### Crystals of space group I4mm that contain oxygen and their calculated lattice parameter c, volume per atom and band gap

What follows is a table of 9 crystals of space group I4mm that contain oxygen together with their lattice parameter c, volume per atom and band gap, each value calculated with LDA in Quantum ESPRESSO.

```
crystal    c (Å)  volume per atom (Å³)  band gap (eV)
BaLaAlO4   12.65                  13.1          2.609
BaCaVO4    12.57                  12.8          0.000
CaVPbO4    12.34                  12.1          0.000
SrLaAlO4   12.32                  12.2          2.967
CaLaAlO4   12.12                  11.6          2.967
SrCaVO4    12.09                  11.8          0.000
MgTi2PbO6   8.60                  12.2          1.934
ZrTiPb2O6   8.20                  13.0          2.133
HfTiPb2O6   8.11                  12.8          2.201
```

The 3 crystals that contain vanadium have a mean band gap of 0.000 eV, while the remaining crystals average 2.469 eV. No clear connection between the band gap and the volume per atom can be seen in these results.

With LDA, the calculated volumes are usually a little smaller than measured, so the densities are a little too high. Some of these crystals exist only on paper, and calculations like these cannot show whether all of them can be made.